Calculated volume per atom, band gap and density of states near the Fermi level of crystals of three elements

Listed here are 16 crystals of three elements together with their volume per atom, band gap and density of states near the Fermi level, each calculated with rSCAN in GPAW 26.7.0.

```
crystal                   volume per atom (Å³)  band gap (eV)  DOS within 0.2 eV of the Fermi level (states/eV per atom)
RuMoN2 (P-3m1)                           9.829           0.00                                                      0.794
ScZnGe (P-62m)                          17.348           0.00                                                      0.758
Al2WMo (C2/m)                           15.150           0.00                                                      0.486
Mg2CuGe (F-43m)                         17.054           0.00                                                      0.405
TaVC2 (R-3m)                            10.074           0.00                                                      0.396
LiAl2Rh (Heusler)                       13.542           0.00                                                      0.351
Li2AlPt (F-43m)                         13.699           0.00                                                      0.327
YInCu2 (Heusler)                        17.919           0.00                                                      0.324
MnRh2Sn (Heusler)                       15.394           0.00                                                      0.317
KPtF3 (cubic perovskite)                16.036           0.00                                                      0.260
LuGa5Co (P4/mmm)                        16.320           0.00                                                      0.253
Hf2TaC3 (I4/mmm)                        11.958           0.00                                                      0.200
Li4BiH4 (I4/m)                          11.110           0.00                                                      0.195
Li4RhH4 (I4/m)                           8.909           0.00                                                      0.126
Ta2AsP (Imm2)                           16.527           0.00                                                      0.123
ScAgSn (half-Heusler)                   22.663           0.00                                                      0.121
```

Within this set, the density of states near the Fermi level shows no evident dependence on the volume per atom. The mean volume per atom is 11.815 Å³ among the 4 crystals that contain lithium and 15.523 Å³ among those that do not. Of the crystals in the table, ScAgSn has the largest volume per atom (22.663 Å³) and Li4RhH4 the smallest (8.909 Å³).